### Calculated values: effective electron mass, effective hole mass, minimum optical phonon frequency and c-axis lattice thermal conductivity at 300 K of crystals of space group R-3m

This table covers 7 crystals of space group R-3m. Their effective electron mass, effective hole mass, minimum optical phonon frequency and c-axis lattice thermal conductivity at 300 K were obtained from calculations with PBEsol in VASP.

```
crystal     electron mass (mₑ)  hole mass (mₑ)  min. optical phonon at Γ (cm⁻¹)  c-axis lattice thermal conductivity at 300 K (W/(m K))
Mg2PI                     0.26           0.364                               24                                                     1.0
CsLaTe2                   0.50           0.463                               51                                                     1.4
Sr2PBr                    0.43           0.673                               71                                                     1.3
Mg2GaIn3O8                0.25           1.321                               85                                                    16.3
KLaS2                     0.66           0.760                               95                                                     1.9
KYS2                      0.54           0.537                              107                                                     2.9
Sc3InN4                   0.41           0.388                              109                                                     6.6
```

The minimum optical phonon frequency and the c-axis lattice thermal conductivity at 300 K tend to rise together in this table. KYS2 has a higher minimum optical phonon frequency than Mg2GaIn3O8 (107 cm⁻¹ against 85 cm⁻¹), yet its c-axis lattice thermal conductivity at 300 K is lower, at 2.9 W/(m K) against 16.3 W/(m K). The minimum optical phonon frequency ranges from 24 cm⁻¹ for Mg2PI to 109 cm⁻¹ for Sc3InN4.